## Crystals of space group P-3m1, calculated lattice thermal conductivity at 300 K and volume per atom

Below are lattice thermal conductivity at 300 K and volume per atom of 14 crystals of space group P-3m1, all computed with PET-OMAD-S in UPET.

```
crystal   lattice thermal conductivity at 300 K (W/(m K))  volume per atom (Å³)
SrZn2N2                                              8.65                13.163
Hf2SN2                                              14.04                13.910
Zr2SN2                                              18.68                14.202
CaBe2P2                                             24.03                15.613
Sr2CaO3                                              5.70                15.682
CaZn2As2                                             4.04                20.356
Ca2MgS3                                             10.57                20.585
CaMg2As2                                             5.28                22.895
Ca2MgSe3                                             6.40                23.476
Sr2CaS3                                              6.28                25.131
Cs2PtC2                                              4.27                28.009
Ca2MgTe3                                             4.21                29.187
SrMg2Bi2                                             3.58                31.320
Sr2CaTe3                                             5.58                34.324
```

A larger volume per atom tends to go with a lower lattice thermal conductivity at 300 K. Against this tendency, the volume per atom of Sr2CaS3 exceeds that of CaZn2As2 (25.131 Å³ against 20.356 Å³), while its lattice thermal conductivity at 300 K is higher: 6.28 W/(m K) against 4.04 W/(m K). CaBe2P2 and SrZn2N2 are another exception. CaBe2P2 has the larger volume per atom (15.613 Å³ against 13.163 Å³), yet its lattice thermal conductivity at 300 K is higher than that of SrZn2N2 (24.03 W/(m K) against 8.65 W/(m K)). The highest lattice thermal conductivity at 300 K belongs to CaBe2P2 (24.03 W/(m K)), the lowest to SrMg2Bi2 (3.58 W/(m K)).